The table lists the distance to the site's neighbours and change in volume per atom of 17 point defects in crystals that contain tin, calculated with PET-OMAD-S in UPET 0.3.1.

<table>
<tr><th>crystal</th><th>crystal structure</th><th>defect</th><th>mean distance to neighbours (Å)</th><th>change in volume (%)</th></tr>
<tr><td>IrSn2</td><td>fluorite</td><td>12.5% Ge</td><td>2.65</td><td>−2.381</td></tr>
<tr><td>Si2Sn</td><td>C2/m</td><td>25% As</td><td>2.63</td><td>−2.253</td></tr>
<tr><td>GeSn2C</td><td>P-4m2</td><td>Al-doped, cell of 32 atoms</td><td>2.28</td><td>−1.922</td></tr>
<tr><td>Cd2SnSeS2</td><td>I4mm</td><td>Al-doped, cell of 30 atoms</td><td>2.49</td><td>−1.768</td></tr>
<tr><td>SnPbSeS</td><td>R3m</td><td>Cu-doped, cell of 28 atoms</td><td>2.72</td><td>−1.472</td></tr>
<tr><td>HgSn2Pb3Se6</td><td>P-1</td><td>Sb-doped, cell of 36 atoms</td><td>2.92</td><td>−0.189</td></tr>
<tr><td>GeSn</td><td>zinc blende</td><td>25% In</td><td>2.63</td><td>−0.185</td></tr>
<tr><td>Pd9Sn2Bi</td><td>P4/mmm</td><td>12.5% Cd</td><td>2.83</td><td>−0.173</td></tr>
<tr><td>SnTe</td><td>I4/mmm</td><td>In-doped, +1% biaxial strain in the (001) plane, cell of 32 atoms</td><td>3.14</td><td>−0.163</td></tr>
<tr><td>Nb3Sn</td><td>Pm-3n</td><td>Sb-doped, cell of 32 atoms</td><td>2.93</td><td>−0.144</td></tr>
<tr><td>CuSn</td><td>NiAs type</td><td>6.25% In</td><td>2.70</td><td>−0.065</td></tr>
<tr><td>Li4InAgSn2</td><td>R-3m</td><td>Zn-doped, cell of 32 atoms</td><td>2.81</td><td>0.010</td></tr>
<tr><td>Ca3Rh4Sn13</td><td>Pm-3n</td><td>Pb-doped, cell of 40 atoms</td><td>3.34</td><td>0.140</td></tr>
<tr><td>CoSnO2</td><td>R-3m</td><td>Sb-doped, cell of 28 atoms</td><td>2.23</td><td>0.396</td></tr>
<tr><td>Si3Ge4Sn</td><td>Amm2</td><td>6.25% Bi, −2.4% biaxial strain in the (010) plane</td><td>2.70</td><td>1.541</td></tr>
<tr><td>Si2GeSnC2</td><td>Cm</td><td>25% B</td><td>2.05</td><td>2.623</td></tr>
<tr><td>SnO2</td><td>rutile</td><td>12.5% Ge</td><td>2.52</td><td>17.966</td></tr>
</table>

With 17.966 %, SnO2 with 12.5% Ge has the largest change in volume per atom of all entries, whereas the change in volume per atom of IrSn2 with 12.5% Ge, −2.381 %, is the smallest. A comparison of the distance to the site's neighbours and change in volume per atom columns reveals no consistent trend. Al-doped Cd2SnSeS2 and SnO2 with 12.5% Ge have nearly the same distance to the site's neighbours (2.49 Å and 2.52 Å) but clearly different changes in volume per atom (−1.768 % and 17.966 %).